Using VASP, the ionisation energy, minimum direct gap and electron affinity of the 7 films that contain tin collected in this table were computed with optB86b-vdW. The geometries used here come from an earlier relaxation with PBEsol.

```
crystal,crystal structure,film,ionisation energy (eV),minimum direct gap (eV),electron affinity (eV)
SnGeSiC(11-20),R3m,3.7 Å,5.02,0.962,4.188
GeSnTe2(010),Cm,8.6 Å,4.60,0.587,4.151
Sn2SeS(11-20),R-3m,4.1 Å,4.97,1.438,3.749
SiGeSn(11-20),P3m1,"8.3 Å, H-capped",4.67,1.171,3.660
Mg2SnS3(010),Immm,8.2 Å,4.53,1.195,3.474
Si2Ge3Sn(100),I-4m2,"4.0 Å, H-capped",4.78,1.412,3.366
SiGeSn2(11-20),R3m,"4.3 Å, H-capped",5.06,1.977,3.315
```

Among these crystals, SiGeSn2(11-20) has the largest minimum direct gap, 1.977 eV, and GeSnTe2(010) the smallest minimum direct gap, 0.587 eV. In most cases, a larger minimum direct gap goes together with a smaller electron affinity. An exception is Sn2SeS(11-20): its minimum direct gap (1.438 eV) is larger than that of Mg2SnS3(010) (1.195 eV), yet its electron affinity, 3.749 eV, is larger than that of Mg2SnS3(010) (3.474 eV).